# Calculated densities of states near the Fermi level of crystals of two elements

For 8 crystals of two elements, the densities of states near the Fermi level were calculated in GPAW 26.7.0 with PBEsol+SOC, and the table collects the results. The geometries used here came from an earlier relaxation with r2SCAN. The mean atomic mass followed directly from the chemical formula.

| crystal | structure | mean atomic mass (u) | DOS within 0.2 eV of the Fermi level (states/eV per atom) |
|---|---|---|---|
| PtIr7 | Cmmm | 192.58 | 1.1 |
| NbMo2 | CdI2 type | 94.94 | 0.5 |
| Zr2Ir | I4/mcm | 124.89 | 1.1 |
| MgAg3 | P6_3/mmc | 86.98 | 0.3 |
| InN | rock salt | 64.41 | 0.1 |
| InCu2 | P4/nmm | 80.64 | 0.4 |
| Cu2Ag | P4/nmm | 78.32 | 0.3 |
| PdRu | P4/nmm | 103.75 | 1.1 |

A higher density of states near the Fermi level tended to go with a higher mean atomic mass. This did not hold for InCu2 and MgAg3. InCu2 had a higher density of states near the Fermi level (0.4 states/eV per atom, against 0.3 states/eV per atom for MgAg3), and yet its mean atomic mass was lower: 80.64 u against 86.98 u.